Crystals of space group P4/mmm, densities from calculation

We report calculated densities for 6 crystals of space group P4/mmm. Calculations used LDA in the unnamed plane-wave code. The mean atomic mass column is obtained from composition alone, not from the calculations.

<table>
<tr><th>crystal</th><th>density (g/cm³)</th><th>mean atomic mass (u)</th></tr>
<tr><td>Ba2ScCuO4</td><td>5.8</td><td>55.9</td></tr>
<tr><td>MnPt</td><td>16.2</td><td>125.0</td></tr>
<tr><td>TiAs</td><td>5.6</td><td>61.4</td></tr>
<tr><td>CaMg</td><td>1.9</td><td>32.2</td></tr>
<tr><td>FeSi2</td><td>5.2</td><td>37.3</td></tr>
<tr><td>TiAl</td><td>4.1</td><td>37.4</td></tr>
</table>

The highest density is found for MnPt, the lowest density for CaMg. The data show a general trend of density rising with mean atomic mass. Compared with Ba2ScCuO4, TiAs has a higher mean atomic mass (61.4 u against 55.9 u), while its density is lower (5.6 g/cm³ against 5.8 g/cm³).